The table lists the surface energy, mean nearest-neighbour distance and electron affinity of 11 films with (10-10) faces, calculated with PBE in the unnamed plane-wave code.

| crystal | crystal structure | film | surface energy (J/m²) | mean nearest-neighbour distance (Å) | electron affinity (eV) |
|---|---|---|---|---|---|
| Cs2BrCl(10-10) | R-3m | 7.4 Å | 0.179 | 3.405 | 1.4 |
| Mg6Te2SeS3(10-10) | P31m | 19.2 Å | 0.280 | 2.511 | 3.5 |
| GaP(10-10) | wurtzite | 6.7 Å | 0.623 | 2.322 | 3.8 |
| Zn3Cd3TeSe3S2(10-10) | P31m | 6.3 Å | 0.272 | 2.424 | 3.8 |
| ZnS(10-10) | P6_3mc | 13.3 Å | 0.508 | 2.295 | 4.0 |
| CdPbTe2(10-10) | R-3m | 5.2 Å | 0.204 | 2.906 | 4.0 |
| MgTe(10-10) | NiAs type | 11.0 Å | 0.402 | 2.943 | 4.3 |
| GaCuO2(10-10) | P6_3/mmc | 10.5 Å | 0.644 | 1.892 | 4.5 |
| AlInCu2O4(10-10) | P-3m1 | 10.8 Å | 0.389 | 1.901 | 4.5 |
| InN(10-10) | wurtzite | 6.2 Å | 1.101 | 2.091 | 4.5 |
| TlBiTe2(10-10) | R-3m | 5.3 Å | 0.229 | 3.031 | 4.6 |

At 1.101 J/m², the surface energy of InN(10-10) is the highest in the set. Cs2BrCl(10-10) has the lowest, 0.179 J/m². The surface energy and the mean nearest-neighbour distance mostly move in opposite directions across the table. The trend fails for GaP(10-10) against AlInCu2O4(10-10): GaP(10-10) leads in surface energy (0.623 J/m² against 0.389 J/m²), but its mean nearest-neighbour distance is larger (2.322 Å against 1.901 Å). The mean surface energy is 0.277 J/m² over the 5 crystals that contain tellurium and 0.574 J/m² over the others.